Results for germanium-doped crystals: maximum gap near the Fermi level and substitution energy

Below are maximum gap near the Fermi level and substitution energy of 9 germanium-doped crystals, all computed with PBE using GPAW.

| crystal | crystal structure | defect | max. gap near the Fermi level (eV) | substitution energy (eV) |
|---|---|---|---|---|
| VCoSi | half-Heusler | Ge-doped, cell of 24 atoms | 0.6 | 0.47 |
| LiP5 | Pna2_1 | Ge-doped, cell of 24 atoms | 0.2 | 1.03 |
| AlGaSbAs | R3m | Ge-doped, +2% biaxial strain in the (0001) plane, cell of 28 atoms | 0.3 | 1.19 |
| AlInS3 | R32 | Ge-doped, cell of 30 atoms | 0.6 | 1.22 |
| Al4Sb2AsP | R3m | Ge-doped, cell of 32 atoms | 0.7 | 1.48 |
| VGaC2 | R3m | Ge-doped, cell of 28 atoms | 0.7 | 1.82 |
| K2BiSbO6 | R3 | Ge-doped, cell of 40 atoms | 1.4 | 1.86 |
| Na3BP2 | P2_1/c | Ge-doped, cell of 24 atoms | 1.4 | 2.10 |
| Ba3SrNb2O9 | P-3m1 | Ge-doped, cell of 30 atoms | 2.9 | 6.20 |

Crystals whose substitution energy is higher tend to have a larger maximum gap near the Fermi level as well. Compared with Ge-doped VCoSi, Ge-doped AlGaSbAs has a higher substitution energy (1.19 eV, 0.47 eV) and still a smaller maximum gap near the Fermi level (0.3 eV, 0.6 eV). The largest maximum gap near the Fermi level belongs to Ge-doped Ba3SrNb2O9 (2.9 eV), the smallest to Ge-doped LiP5 (0.2 eV). The energies given are for neutral defects and for exchange of atoms with the pure elements.